## The densities of crystals that contain tellurium

Here we summarize r2SCAN+D3(BJ)-ATM calculations in the unnamed plane-wave code of the densities for 14 crystals that contain tellurium. The mean atomic mass is not a result of the calculations. It follows directly from the formula.

```
crystal     structure  density (g/cm³)  mean atomic mass (u)
Hg2TeSe         P-4m2             7.87                151.94
LaTe        rock salt             6.55                133.25
GeBiTe3         P-31m             6.41                132.88
La4Te3N2         Pnnm             5.97                107.38
GaInGe2Te6       P312             5.83                109.54
GaInTe3        Cmc2_1             5.81                113.47
ScSbTe3          P2/m             5.75                109.90
ZnCdTe2         P-4m2             5.74                108.25
Zn2CdTe3        I-4m2             5.72                104.33
ZnTe         wurtzite             5.68                 96.49
BaSrTe2          R-3m             4.97                120.04
SnTeS          P4_2mc             4.94                 92.79
Mg3Zn5Te8          Cm             4.90                 88.79
GaTeCl           Pnnm             4.43                 77.59
```

- There is a tendency for the density and the mean atomic mass to rise together, so a higher density usually comes with a higher mean atomic mass.
- One exception is La4Te3N2, with a density of 5.97 g/cm³ and a mean atomic mass of 107.38 u, compared with BaSrTe2, with a density of 4.97 g/cm³ and a mean atomic mass of 120.04 u. Its density is higher, but its mean atomic mass is lower.
- For BaSrTe2 the atoms are heavier than for La4Te3N2, but the volume per atom is larger as well, 40.1 Å³ against 29.9 Å³. This extra room is what makes BaSrTe2 the less dense crystal.